Listed below are 8 crystals that contain iodine with their Young's modulus and formation energy, all calculated with PET-MAD-S 1.6+D3(BJ) using UPET.

```
crystal,structure,Young's modulus (GPa),formation energy (eV/atom)
Mg2CdHgI8,Pm,14.93,-1.089
CaPb3I8,P-3m1,16.40,-1.282
SbAsI6,R3,21.40,-0.564
Sb2SeSI2,Pmc2_1,26.05,-0.508
BiSbS2I2,Pmc2_1,28.67,-0.607
Tl2Pt4Bi3I3,Cm,32.85,-0.347
AsTeI,P3m1,35.78,-0.257
ZnCdAsI,P3m1,41.87,-0.440
```

Of all entries, ZnCdAsI has the highest Young's modulus (41.87 GPa) and Mg2CdHgI8 the lowest Young's modulus (14.93 GPa). As a tendency, the formation energy increases with the Young's modulus. The tendency does not hold for CaPb3I8 and Mg2CdHgI8. Although CaPb3I8 has a higher Young's modulus, 16.40 GPa against 14.93 GPa, its formation energy of -1.282 eV/atom is lower than the -1.089 eV/atom of Mg2CdHgI8.

Whether all of these crystals can be made is not shown by the calculations. Some exist only on paper.